## Bulk modulus, transverse speed of sound and formation energy of crystals of space group Cm

SevenNet 0.13.0 was used with SevenNet-l3i5 to calculate bulk modulus, transverse speed of sound and formation energy. The calculations cover 21 crystals of space group Cm. The table below gives the results.

| crystal | bulk modulus (GPa) | transverse speed of sound (km/s) | formation energy (eV/atom) |
|---|---|---|---|
| MgCd2Hg3O6 | 82.57 | 1.4 | -0.8394 |
| InPtRuSb | 128.22 | 1.5 | -0.2430 |
| Cu2GeSe3 | 56.38 | 1.7 | -0.2052 |
| Al4InSb5 | 43.47 | 1.9 | -0.1590 |
| Zn4TeSeS2 | 56.83 | 2.1 | -0.6519 |
| Zn4CdCuO6 | 115.43 | 2.2 | -1.1474 |
| ZrHfPb2O6 | 118.78 | 2.5 | -2.5034 |
| ZrSnPb2O6 | 109.99 | 2.6 | -1.9096 |
| Al4In4SbAs3P4 | 57.41 | 2.7 | -0.3416 |
| InPN2O | 101.49 | 2.9 | -0.5137 |
| In4Si2GeSnO14 | 111.99 | 2.9 | -1.8900 |
| Al5CoCu | 110.94 | 3.0 | -0.2951 |
| AlGaIn6N8 | 138.82 | 3.1 | -0.1760 |
| Sc2HfSiO7 | 122.75 | 3.1 | -3.2948 |
| La2ScAlO6 | 112.71 | 3.1 | -3.3108 |
| NbW4MoC6 | 342.15 | 3.6 | -0.1882 |
| W2MoC3 | 387.52 | 3.7 | -0.2071 |
| CrMoN2 | 297.74 | 4.2 | -0.4646 |
| AlGa5N6 | 176.12 | 4.2 | -0.6643 |
| Mg2SiGeO6 | 113.94 | 4.3 | -2.4375 |
| ScAl3O6 | 166.23 | 4.8 | -3.1052 |

The bulk modulus and the transverse speed of sound mostly rise together. Where the bulk modulus is higher, the transverse speed of sound is usually higher too. Compare InPtRuSb with InPN2O. The bulk modulus is 128.22 GPa for InPtRuSb and 101.49 GPa for InPN2O, so it is higher for InPtRuSb. The transverse speed of sound is 1.5 km/s for InPtRuSb and 2.9 km/s for InPN2O, which is lower for InPtRuSb.

A further exception concerns ZrHfPb2O6 and Al5CoCu. Of the two, ZrHfPb2O6 has the higher bulk modulus: 118.78 GPa compared with 110.94 GPa. Yet the transverse speed of sound of ZrHfPb2O6 is lower than that of Al5CoCu: 2.5 km/s compared with 3.0 km/s. The highest bulk modulus in the table is that of W2MoC3, 387.52 GPa. The lowest is that of Al4InSb5, 43.47 GPa. Consider the 3 crystals that contain molybdenum. Their bulk modulus averages 342.47 GPa. The remaining crystals average 106.89 GPa.